Calculations with PBEsol in VASP supplied the Young's modulus and static permittivity for the 16 crystals that contain lead listed here.

| crystal | structure | Young's modulus (GPa) | static relative permittivity |
|---|---|---|---|
| Ca3PbF8 | Pm-3m | 92.6 | 10.7 |
| PbBrF | P4/nmm | 50.4 | 40.4 |
| CdPb3F8 | Pm-3m | 68.5 | 18.9 |
| SrMo2PbO8 | I-4 | 78.8 | 17.7 |
| CaPbO2 | Pmma | 54.0 | 50.1 |
| SrPb3F8 | Pm-3m | 70.6 | 21.7 |
| CaPb3F8 | Pm-3m | 73.5 | 19.5 |
| Ti2SnPbO6 | I4mm | 101.8 | 48.6 |
| ScNbPb2O6 | Amm2 | 128.2 | 48.3 |
| CaPbCl4 | R-3m | 35.9 | 16.7 |
| ZrHfPb2O6 | R3m | 158.9 | 50.1 |
| La2SnPbO6 | R-3 | 107.7 | 26.2 |
| Mg3PbSe2S2 | Cmmm | 94.3 | 61.5 |
| Hg3PbF8 | Pm-3m | 45.3 | 13.4 |
| MgAl4PbO8 | F-43m | 125.6 | 10.4 |
| Cd3PbF8 | Pm-3m | 73.5 | 10.9 |

Within this set, static permittivity and Young's modulus vary without an evident link. For the 7 members of the table that contain fluorine, the mean static permittivity comes to 19.4. The other crystals reach a mean of 36.6.